## Computed minimum direct gap and mean nearest-neighbour distance for films that contain selenium

We report here the minimum direct gap and mean nearest-neighbour distance of 6 films that contain selenium, each calculated with PBEsol+D3(BJ) in SIESTA.

| crystal | crystal structure | film | minimum direct gap (eV) | mean nearest-neighbour distance (Å) |
|---|---|---|---|---|
| Cd2TeSe(100) | Pmn2_1 | 8.9 Å | 1.76 | 2.65 |
| La3Ga3Se2O7(100) | – | 8 Å, Se at the surface | 0.94 | 2.11 |
| ZnSe(110) | zinc blende | 6.0 Å | 2.16 | 2.42 |
| Li2Se(111) | antifluorite | 10.3 Å | 3.50 | 2.52 |
| ZnCdSe2(11-20) | R3m | 8.3 Å | 1.81 | 2.47 |
| Zn3SeS2(010) | Imm2 | 11.6 Å | 2.22 | 2.31 |

Within this set, the mean nearest-neighbour distance shows no evident dependence on the minimum direct gap. At 2.65 Å, the mean nearest-neighbour distance of Cd2TeSe(100) is the largest in the table. That of La3Ga3Se2O7(100), 2.11 Å, is the smallest.